The mean nearest-neighbour distance and formation energy of crystals that contain lithium

Calculations with TPSS in VASP 6.6.1 gave the mean nearest-neighbour distance and formation energy of 11 crystals that contain lithium. These values are collected in the table.

```
crystal	mean nearest-neighbour distance (Å)	formation energy (eV/atom)
LiBi (NiAs type)	2.80	-0.22
LiGaAuPt (F-43m)	2.71	-0.43
LiGaCdPt (F-43m)	2.74	-0.47
Li5MoAs2N (P4/mmm)	2.23	-0.49
LiGaInPt (F-43m)	2.76	-0.51
NaLiTa2Se6 (Cmmm)	2.64	-0.70
Li5TiAs2N (P4/mmm)	2.21	-0.75
Li5ZrAs2N (P4/mmm)	2.26	-0.80
NaLiTa2S6 (Cmmm)	2.51	-0.89
Li3NbTe2S2 (Cmm2)	2.46	-0.92
LiInO2 (I4_1/amd)	2.19	-1.78
```

In formation energy, LiBi leads the table with -0.22 eV/atom. LiInO2 comes last with -1.78 eV/atom. The mean nearest-neighbour distance tends to follow the formation energy. It is mostly larger where the formation energy is higher. Li5MoAs2N and NaLiTa2S6 break the tendency. With -0.49 eV/atom, the formation energy of Li5MoAs2N is higher than the -0.89 eV/atom of NaLiTa2S6. Its mean nearest-neighbour distance, 2.23 Å, is smaller than the 2.51 Å of NaLiTa2S6.